This file covers 9 crystals that contain arsenic. Their mean nearest-neighbour distance, formation energy and density are results of calculations with r2SCAN in VASP, not measured values. Mean atomic masses are included for reference. They follow from the formula of each crystal.

```
crystal       structure  mean nearest-neighbour distance (Å)  formation energy (eV/atom)  density (g/cm³)  mean atomic mass (u)
Au2As3             C2/m                                2.441                     -0.0623             9.13                123.74
Ru4AsP             P4mm                                2.300                     -0.1218             9.95                 85.03
Zn2SiGeAs4         Ama2                                2.377                     -0.2154             4.98                 66.40
Al2In4Sb3As3         Cm                                2.630                     -0.3031             5.16                 91.94
MgSnAs2            P3m1                                2.582                     -0.3541             4.38                 73.21
KSn2As2            R-3m                                2.833                     -0.3597             4.96                 85.27
GaInAsP           I-4m2                                2.466                     -0.3920             4.97                 72.61
GaInAsP            Ima2                                2.451                     -0.3957             4.98                 72.61
Al6GaSbAs6           Cm                                2.470                     -0.5374             4.01                 57.35
```

Crystals with a higher formation energy tend to have a higher density as well, although the relation is not strict. One case that departs from this is MgSnAs2, whose formation energy of -0.3541 eV/atom exceeds the -0.3957 eV/atom of GaInAsP (Ima2), while its density of 4.38 g/cm³ is lower than the 4.98 g/cm³ of GaInAsP (Ima2). The 3 crystals that contain gallium have a mean formation energy of -0.4417 eV/atom, compared with -0.2361 eV/atom for the others.